Crystals of space group P3m1: elastic constant C33 and elastic constant C11

Below are 12 crystals of space group P3m1. For each, elastic constant C33 and elastic constant C11 were computed with PET-OMat-S in UPET.

| crystal | C33 (GPa) | C11 (GPa) |
|---|---|---|
| CdGeN2 | 276 | 158 |
| MgCdS2 | 85 | 79 |
| Al3In3As5P | 121 | 102 |
| Ti3Al2Mo3C4 | 331 | 311 |
| Fe2Co2NiPd | 281 | 222 |
| Si4GeSn | 147 | 133 |
| Al3CoAu | 232 | 202 |
| Zn2HgSeS2 | 108 | 92 |
| AlGa2InAs2N2 | 176 | 100 |
| Si5SnC6 | 477 | 398 |
| Cd3HgSeS3 | 82 | 73 |
| In3SbPN | 109 | 73 |

The mean elastic constant C11 is 81 GPa for the 3 crystals that contain sulfur, and 189 GPa for the rest. Where the elastic constant C33 is higher, the elastic constant C11 is mostly higher too. One exception is In3SbPN. Its elastic constant C33 is higher than that of MgCdS2, 109 GPa against 85 GPa. Yet its elastic constant C11 is lower, 73 GPa against 79 GPa.